I computed outward shift of the neighbours and maximum shift of a host atom for 15 gallium vacancies with SevenNet-l3i5, using SevenNet 0.13.0. The results are in the table.

```
crystal,crystal structure,defect,mean outward shift of neighbours (Å),max. shift of a host atom (Å)
GaSb,zinc blende,"Ga vacancy, cell of 31 atoms",-0.268,0.268
Al3Ga2As5,R3m,"Ga vacancy (site 1 of 2), cell of 29 atoms",-0.249,0.258
AlGa2SbAs2,Imm2,"Ga vacancy (next to 4 As), cell of 29 atoms",-0.201,0.218
Ga3AsP2,P3m1,"Ga vacancy (next to 1 As and 3 P), cell of 23 atoms",-0.187,0.247
AlGaMo6,Pm-3,"Ga vacancy, cell of 31 atoms",-0.062,0.065
Ga4AsP3,R-3m,"Ga vacancy (next to 1 Ga and 3 P), cell of 31 atoms",-0.049,0.179
GaS,–,"Ga vacancy, sheet, cell of 35 atoms",-0.016,0.691
Ti4AlGaC2,P-6m2,"Ga vacancy, cell of 31 atoms",0.008,0.043
Ga3PO7,R3m,"Ga vacancy, cell of 32 atoms",0.112,0.281
GaN,rock salt,"Ga vacancy, cell of 31 atoms",0.146,0.146
ScGaN2,R-3m,"Ga vacancy, +1% biaxial strain in the (0001) plane, cell of 27 atoms",0.158,0.163
Ga2CoO4,spinel,"Ga vacancy, cell of 27 atoms",0.190,0.203
AlGaO3,C2/m,"Ga vacancy, cell of 29 atoms",0.230,0.454
Ga5InN6,P3m1,"Ga vacancy (site 2 of 5), cell of 35 atoms",0.233,0.302
GaInAsN,P3m1,"Ga vacancy (site 1 of 3), cell of 35 atoms",0.369,0.577
```

The outward shift of the neighbours is largest for the Ga vacancy in GaInAsN, with 0.369 Å, and smallest for the Ga vacancy in GaSb, with -0.268 Å. The outward shift of the neighbours does not track the maximum shift of a host atom here, as far as I can see.